Take 9 crystals of the CsCl type. Their density and volume per atom were worked out with PBE0 in the unnamed plane-wave code, and that is what the table shows. The mean atomic mass is just the formula worked out, not something the calculations produce.

<table>
<tr><th>crystal</th><th>density (g/cm³)</th><th>mean atomic mass (u)</th><th>volume per atom (Å³)</th></tr>
<tr><td>KCl</td><td>2.232</td><td>37.27</td><td>27.7</td></tr>
<tr><td>CaSe</td><td>4.117</td><td>59.52</td><td>24.0</td></tr>
<tr><td>InPd</td><td>10.489</td><td>110.62</td><td>17.5</td></tr>
<tr><td>GaF</td><td>4.633</td><td>44.36</td><td>15.9</td></tr>
<tr><td>TiAl</td><td>3.947</td><td>37.42</td><td>15.7</td></tr>
<tr><td>SnO</td><td>7.547</td><td>67.35</td><td>14.8</td></tr>
<tr><td>AlRu</td><td>8.048</td><td>64.03</td><td>13.2</td></tr>
<tr><td>AlRh</td><td>8.239</td><td>64.95</td><td>13.1</td></tr>
<tr><td>ZnCu</td><td>8.184</td><td>64.46</td><td>13.1</td></tr>
</table>

Of all the crystals here, the density is highest for InPd (10.489 g/cm³) and lowest for KCl (2.232 g/cm³). Looking across the table, a higher density tends to come with a higher mean atomic mass.

Compare ZnCu with SnO. The density is higher for ZnCu (8.184 g/cm³ against 7.547 g/cm³), but the mean atomic mass of ZnCu is lower (64.46 u against 67.35 u). The volume per atom explains it: 14.8 Å³ for SnO against 13.1 Å³ for ZnCu. That outweighs the heavier atoms of SnO, so SnO ends up less dense.